Computed refractive index and volume per atom for crystals that contain niobium

This table brings together 8 crystals that contain niobium and reports their refractive index and volume per atom, which we compute with r2SCAN+D3(BJ) in the unnamed plane-wave code. The formula alone determines the mean atomic mass, so this column is not a calculated result.

| crystal | structure | long-wavelength refractive index | volume per atom (Å³) | mean atomic mass (u) |
|---|---|---|---|---|
| NbCl5 | P2_1/c | 1.8 | 29.1 | 45 |
| KNbO3 | R-3 | 1.9 | 15.0 | 36 |
| BaSrCa2Nb2O9 | P-3m1 | 1.9 | 15.5 | 42 |
| Ba3SrNb2O9 | P-3m1 | 2.1 | 15.5 | 55 |
| TaNbIn2O8 | P2 | 2.2 | 12.0 | 53 |
| KNbO3 | Amm2 | 2.2 | 12.9 | 36 |
| K2TaNbO6 | Imm2 | 2.2 | 12.7 | 45 |
| KNbO3 | P4mm | 2.3 | 12.8 | 36 |

NbCl5 has the largest volume per atom in the table, 29.1 Å³, and TaNbIn2O8 the smallest, 12.0 Å³. Crystals with a larger volume per atom tend to have a lower refractive index. One exception involves KNbO3 (P4mm) and TaNbIn2O8. Although KNbO3 (P4mm) has the larger volume per atom, with 12.8 Å³ against 12.0 Å³, its refractive index of 2.3 is higher than that of TaNbIn2O8, 2.2.